Calculated values of ionisation energy and band gap for 10 films with (100) faces are collected in the table. All calculations used r2SCAN+D3(BJ) and were run in VASP. Geometries come from a separate, earlier relaxation with r2SCAN.

| crystal | crystal structure | film | ionisation energy (eV) | band gap (eV) |
|---|---|---|---|---|
| NaZnSb(100) | P4/nmm | 11.0 Å | 3.69 | 0.21 |
| NaAlSi(100) | P4/nmm | 8.2 Å | 3.42 | 0.22 |
| Al2InSb3(100) | Imm2 | 8.9 Å | 5.01 | 1.07 |
| Al2GaSb2As(100) | Imm2 | 8.6 Å | 5.19 | 1.17 |
| In2O3(100) | C2/m | 11.6 Å | 6.54 | 1.24 |
| AlInP2(100) | P-4m2 | 18.0 Å | 5.54 | 1.38 |
| CdHgS2(100) | Pca2_1 | 3.6 Å | 5.74 | 1.72 |
| Cd3Se2S(100) | I-4m2 | 8.6 Å | 6.04 | 1.83 |
| Zn3TeSeS(100) | Imm2 | 8.1 Å | 5.54 | 2.01 |
| SiO2(100) | C222_1 | 4.3 Å | 8.77 | 6.41 |

- Ordered by ionisation energy, the crystals fall roughly into the same order of band gap.
- The trend does not hold for In2O3(100) relative to Zn3TeSeS(100). The ionisation energy is higher for In2O3(100) (6.54 eV) than for Zn3TeSeS(100) (5.54 eV), while the band gap is smaller for In2O3(100) (1.24 eV) than for Zn3TeSeS(100) (2.01 eV).
- No crystal in the table exceeds SiO2(100) in ionisation energy, at 8.77 eV, and none falls below NaAlSi(100), at 3.42 eV.